The elastic constant C12 and minimum optical phonon frequency of crystals that contain nitrogen

The table below lists the elastic constant C12 and minimum optical phonon frequency of 13 crystals that contain nitrogen, all of which were calculated with PBE in VASP.

| crystal | structure | C12 (GPa) | min. optical phonon at Γ (cm⁻¹) |
|---|---|---|---|
| YGaN2 | P4/mmm | 55.5 | −257 |
| Li7Au2N3 | R-3m | 29.8 | −174 |
| Cu3Ag3N2 | P-4m2 | 46.5 | 13 |
| RbScCdN2 | P-4m2 | 56.0 | 41 |
| ScSn3N4 | Pm-3m | 104.7 | 80 |
| ScInPN | P3m1 | 72.0 | 92 |
| Ta2WN3 | P-62m | 258.0 | 143 |
| Ge3N4 | I-43d | 140.7 | 143 |
| Y3GaN4 | P-43m | 103.6 | 144 |
| HfMoN2 | P-3m1 | 152.3 | 149 |
| Nb2CN | P4/mmm | 252.6 | 154 |
| ScAl2InN4 | P-42m | 129.7 | 167 |
| ScAl2InN4 | I-4 | 129.3 | 185 |

Among these crystals, ScAl2InN4 (I-4) has the highest minimum optical phonon frequency, at 185 cm⁻¹, while YGaN2 has the lowest, at −257 cm⁻¹. Looking across the table, the elastic constant C12 and the minimum optical phonon frequency mostly move together, so that a higher elastic constant C12 usually comes with a higher minimum optical phonon frequency. This tendency does not hold everywhere. Ta2WN3 has a higher elastic constant C12 than ScAl2InN4 (I-4) (258.0 GPa against 129.3 GPa), yet its minimum optical phonon frequency of 143 cm⁻¹ is lower than the 185 cm⁻¹ of ScAl2InN4 (I-4). Although the elastic constant C12 of YGaN2 (55.5 GPa) is very close to that of RbScCdN2 (56.0 GPa), the two differ clearly in minimum optical phonon frequency, with −257 cm⁻¹ against 41 cm⁻¹. This table reports the computed phonon frequencies, with imaginary frequencies given as negative numbers. Any such value indicates that the structure is not stable in its present form.